## Computed density of states near the Fermi level, band gap and lattice parameter a for crystals with the zinc-blende structure

Each of the 6 crystals with the zinc-blende structure in the table was calculated with optB88-vdW using VASP, and the columns give their density of states near the Fermi level, band gap and lattice parameter a.

| crystal | DOS within 0.2 eV of the Fermi level (states/eV per atom) | band gap (eV) | a (Å) |
|---|---|---|---|
| TaN | 0.639 | 0.000 | 4.761 |
| TaC | 0.370 | 0.000 | 4.835 |
| MnAs | 0.865 | 0.000 | 5.605 |
| HfN | 0.328 | 0.000 | 4.902 |
| MoN | 1.074 | 0.000 | 4.649 |
| GeSn | 0.067 | 0.000 | 6.228 |

On the whole, the density of states near the Fermi level is lower where the lattice parameter a is larger. An exception is found in MnAs and TaC, where the crystal with the larger lattice parameter a, MnAs (5.605 Å against 4.835 Å), has the higher density of states near the Fermi level, 0.865 states/eV per atom against 0.370 states/eV per atom. The largest lattice parameter a in the table belongs to GeSn (6.228 Å), the smallest to MoN (4.649 Å). If we separate the 3 crystals that contain nitrogen from the others, their mean lattice parameter a is 4.771 Å against 5.556 Å.